# Films that contain germanium: electron affinity and ionisation energy

Below are electron affinity and ionisation energy of 6 films that contain germanium. All values come from rev-vdW-DF2 calculations in VASP.

```
crystal,film,electron affinity (eV),ionisation energy (eV)
GePbTe2(100),"12 Å, Pb at the surface",3.676,4.1
GeTe(100),"12 Å, Ge at the surface",3.821,4.5
GeSnTe2(11-20),"8 Å, Sn at the surface",4.053,4.2
CdGeTe2(11-20),"8 Å, Cd at the surface",4.634,5.1
GePbS2(110),"8 Å, Ge at the surface",4.709,5.5
GePb2Se3(110),"13 Å, Ge at the surface",4.935,5.4
```

Crystals with a larger electron affinity mostly have a higher ionisation energy. Against this tendency, GeSnTe2(11-20) has a larger electron affinity than GeTe(100) (4.053 eV against 3.821 eV) and still a lower ionisation energy (4.2 eV against 4.5 eV). GePb2Se3(110) has the largest electron affinity in the table, 4.935 eV. The smallest electron affinity, 3.676 eV, belongs to GePbTe2(100).